**Elemental crystals and their density and volume per atom**

We tabulate the density and volume per atom for 17 elemental crystals. Every entry was calculated. The method is PBEsol, and the program is the unnamed code.

| crystal | density (g/cm³) | volume per atom (Å³) |
|---|---|---|
| Mg (Fm-3m) | 1.5 | 27.5 |
| I (Fmmm) | 5.6 | 37.4 |
| V (I4/mmm) | 6.5 | 13.1 |
| Zn (I4_1/amd) | 6.8 | 16.1 |
| Rb (Pnma) | 1.6 | 88.0 |
| Ga (hcp) | 6.5 | 17.8 |
| Ru (Pm-3n) | 12.2 | 13.8 |
| As (Cmce) | 5.7 | 21.8 |
| I (Cmce) | 5.3 | 39.7 |
| Sr (R-3m) | 2.9 | 50.5 |
| Cr (Pm-3m) | 7.0 | 12.3 |
| As (fcc) | 6.7 | 18.4 |
| Sn (Cmce) | 6.3 | 31.2 |
| Co (fcc) | 9.3 | 10.5 |
| P (black phosphorus) | 3.2 | 15.9 |
| Ga (bcc) | 6.5 | 17.9 |
| Zn (C2/m) | 7.7 | 14.1 |

The density mostly falls as the volume per atom grows. A few crystals may break this pattern. An exception: As (fcc) has a volume per atom of 18.4 Å³, above the 15.9 Å³ of P. Its density, 6.7 g/cm³, is higher than the 3.2 g/cm³ of P.

The volume per atom of As (fcc) is larger than that of P. Yet As (fcc) is the denser of the two. Its atoms are heavier on average, with 74.9 u against 31.0 u. Density is the mean atomic mass over the volume per atom. So the heavier atoms explain the result. The highest density belongs to Ru, with 12.2 g/cm³. The lowest belongs to Mg, with 1.5 g/cm³.